## Ionisation energy, minimum direct gap and electron affinity calculated for films with (100) faces

The table below gives ionisation energy, minimum direct gap and electron affinity for 7 films with (100) faces. All values were obtained from PBE calculations carried out in Quantum ESPRESSO. The geometries were taken from a preceding relaxation with r2SCAN.

```
crystal	crystal structure	film	ionisation energy (eV)	minimum direct gap (eV)	electron affinity (eV)
Pb4TeSeS2(100)	C2/m	7.0 Å	5.193	0.5	4.71
NaNO2(100)	Imm2	8.9 Å	5.412	2.4	3.16
ZrSeO(100)	P4/nmm	3.6 Å	5.628	1.6	4.34
AlInP2(100)	Pmn2_1	8.0 Å	5.641	2.1	3.71
In2O3(100)	C2/m	5.8 Å	6.261	0.8	5.44
SiO2(100)	P4_12_12	10.1 Å	6.743	2.5	4.22
ZrSiGe2O8(100)	Cmmm	9.3 Å	6.832	1.1	5.74
```

As a rule, though not without exceptions, the crystals with the larger electron affinities show the smaller minimum direct gaps. ZrSiGe2O8(100) runs against this trend. Its electron affinity is larger than that of Pb4TeSeS2(100) (5.74 eV against 4.71 eV), yet its minimum direct gap is larger (1.1 eV against 0.5 eV).